### A comparison of minimum direct gap and electron affinity in films with (010) faces

Calculations with HSE06@PBE in GPAW provided the minimum direct gap and electron affinity of 13 films with (010) faces, which are presented in the following table. All structures were first relaxed using PBE, and the present calculations were performed on these relaxed structures.

```
crystal,crystal structure,film,minimum direct gap (eV),electron affinity (eV)
Al2O3(010),Pnnm,19.4 Å,4.96,3.9
Si3Ge(010),Imm2,"19.3 Å, H-capped",1.20,3.7
Ge2SiN4(010),P2_1/m,4.6 Å,1.67,5.2
GaAlSb2(010),Pmc2_1,22.7 Å,1.13,3.8
Mg2ZnO3(010),C2/m,9.1 Å,3.13,3.4
Ga2Se3(010),Cc,18.0 Å,2.01,4.0
Al3GaAs3P(010),Cm,4.0 Å,2.76,3.4
Ge3TeSeS(010),Cm,4.0 Å,1.72,3.9
Ge2SnTe2S(010),Cm,6.3 Å,1.19,4.0
InAlN2(010),Pmc2_1,17.4 Å,2.11,4.0
K2NaAlAs2(010),Ibam,7.6 Å,1.43,1.2
TaNO(010),P2_1/c,5.1 Å,1.81,2.3
SiGeO4(010),Cmmm,9.3 Å,3.63,5.3
```

- Of all entries, Al2O3(010) has the largest minimum direct gap and GaAlSb2(010) the smallest minimum direct gap, at 4.96 eV and 1.13 eV respectively.
- The data do not indicate a systematic dependence of the electron affinity on the minimum direct gap.
- Crystals that contain oxygen, 4 in number, show a mean minimum direct gap of 3.38 eV, while the others show 1.69 eV.